This memo collects calculated Young's modulus, bulk modulus and density for 10 crystals of two elements. The calculations were run with PBEsol in the unnamed code.

| crystal | Young's modulus (GPa) | bulk modulus (GPa) | density (g/cm³) |
|---|---|---|---|
| InCl (Cmcm) | 22.59 | 22 | 4.524 |
| ThGa12 (Fm-3m) | 59.44 | 63 | 6.259 |
| Si2Sn (Imma) | 95.48 | 70 | 3.990 |
| Fe3Co5 (I4/mmm) | 213.49 | 207 | 8.934 |
| ThN (rock salt) | 234.95 | 193 | 12.144 |
| MoH2 (fluorite) | 254.05 | 226 | 7.804 |
| GeC (P6_3mc) | 358.80 | 186 | 5.914 |
| TaSi2 (P6_222) | 363.14 | 197 | 9.178 |
| OsSi (CsCl type) | 369.42 | 312 | 14.350 |
| MnCo (P4/mmm) | 452.84 | 284 | 9.346 |

The density and the bulk modulus mostly move in the same direction. A crystal with a higher density usually also has a higher bulk modulus. Compare ThN and MoH2: the density is higher for ThN (12.144 g/cm³ as opposed to 7.804 g/cm³), yet the bulk modulus of ThN is lower, at 193 GPa against 226 GPa. Of the crystals in the table, OsSi has the highest density, at 14.350 g/cm³, and Si2Sn has the lowest, at 3.990 g/cm³.